Table of maximum shift of a host atom and density of states near the Fermi level for point defects in crystals that contain sulfur

The table lists the maximum shift of a host atom and density of states near the Fermi level of 12 point defects in crystals that contain sulfur. All values were calculated with PBE+D3(BJ) in VASP.

\begin{tabular}{lrrrr}
\hline
crystal & crystal structure & defect & max. shift of a host atom (Å) & DOS within 0.4 eV of the Fermi level (states/eV per atom) \\
\hline
TaPtSe2S2 & P-3m1 & O interstitial, cell of 25 atoms & 0.49 & 0.292 \\
Sn2TeS3 & P3m1 & S-on-Sn antisite (next to 6 S), cell of 24 atoms & 0.30 & 0.285 \\
NbMoSe2S2 & P3m1 & S vacancy (next to 3 Nb), cell of 23 atoms & 0.22 & 0.305 \\
PtSnSe3S & P3m1 & Sn-on-Se antisite (site 3 of 3), cell of 24 atoms & 0.22 & 0.338 \\
Sn4TeSe3S4 & P3m1 & Sn-on-S antisite (site 3 of 4), cell of 36 atoms & 0.17 & 0.291 \\
Ta2Se3S & P3m1 & Ta vacancy (next to 6 Se), cell of 23 atoms & 0.13 & 0.514 \\
Pt4Te3Se4S & P3m1 & Pt vacancy (next to 6 Te), cell of 35 atoms & 0.12 & 0.362 \\
TiS2 & CdI2 type & Ti interstitial, +1.5\% biaxial strain in the (0001) plane, cell of 28 atoms & 0.12 & 0.419 \\
NbWMo2S8 & P3m1 & Mo vacancy (site 2 of 2), cell of 35 atoms & 0.09 & 0.426 \\
Pt3Se4S2 & P-3m1 & S-on-Se antisite (site 2 of 2), cell of 36 atoms & 0.07 & 0.216 \\
NbSeS & P-6m2 & Nb vacancy (next to 6 Se), cell of 23 atoms & 0.05 & 0.578 \\
NbWS4 & P-6m2 & H interstitial, cell of 25 atoms & 0.04 & 0.270 \\
\hline
\end{tabular}

The O interstitial in TaPtSe2S2 has the largest maximum shift of a host atom in the table, at 0.49 Å. The H interstitial in NbWS4 has the smallest, at 0.04 Å. The table shows no clear relation between the maximum shift of a host atom and the density of states near the Fermi level.